**Crystals of space group P4/mmm that contain chlorine: Debye temperature, lattice parameter a and density**

This data set contains 6 crystals of space group P4/mmm that contain chlorine. For each, SIESTA with PBEsol provides the calculated Debye temperature, lattice parameter a and density.

```
crystal     elastic Debye temperature (K)  a (Å)  density (g/cm³)
BaNa4S2Cl2                          192.6  4.851            2.277
BaSrBiCl                            176.9  4.676            5.307
Li6BrClO2                           574.4  3.914            2.619
BaSrPCl                             254.4  4.418            3.978
BaSrAsCl                            231.2  4.475            4.382
BaSrSbCl                            202.3  4.630            4.459
```

In most cases, a crystal whose lattice parameter a is larger has a lower Debye temperature. The tendency does not hold for BaNa4S2Cl2 and BaSrBiCl. Although BaNa4S2Cl2 has a larger lattice parameter a (4.851 Å, against 4.676 Å for BaSrBiCl), its Debye temperature of 192.6 K is higher than the 176.9 K of BaSrBiCl.

These results describe crystals that may or may not be made in practice, and some of them exist only on paper.